Results for crystals of three elements: densities of states near the Fermi level

For this part of the work we calculated the densities of states near the Fermi level of 9 crystals of three elements, using r2SCAN as implemented in VASP, and the results are collected in the table below. All calculations start from structures that had previously been relaxed with PBEsol. We list the mean atomic mass only for reference, since it follows from the chemical formula and not from the calculations.

| crystal | DOS within 0.2 eV of the Fermi level (states/eV per atom) | mean atomic mass (u) |
|---|---|---|
| Ti3SnO4 (Imm2) | 0.466 | 40.8 |
| HfTa2O6 (I4/mmm) | 0.965 | 70.7 |
| CuAuSn2 (P-6m2) | 0.321 | 124.5 |
| WMoN2 (Pmm2) | 0.505 | 77.0 |
| Zr3HfC4 (P4/mmm) | 0.124 | 62.5 |
| Al4CoIr (Cmmm) | 0.353 | 59.8 |
| In3AuSn (Cm) | 0.390 | 132.0 |
| Hf3NbN4 (Cmmm) | 0.346 | 85.6 |
| Ta2WMo2 (Fmmm) | 0.529 | 147.5 |

As far as this table shows, the density of states near the Fermi level and the mean atomic mass vary independently of each other.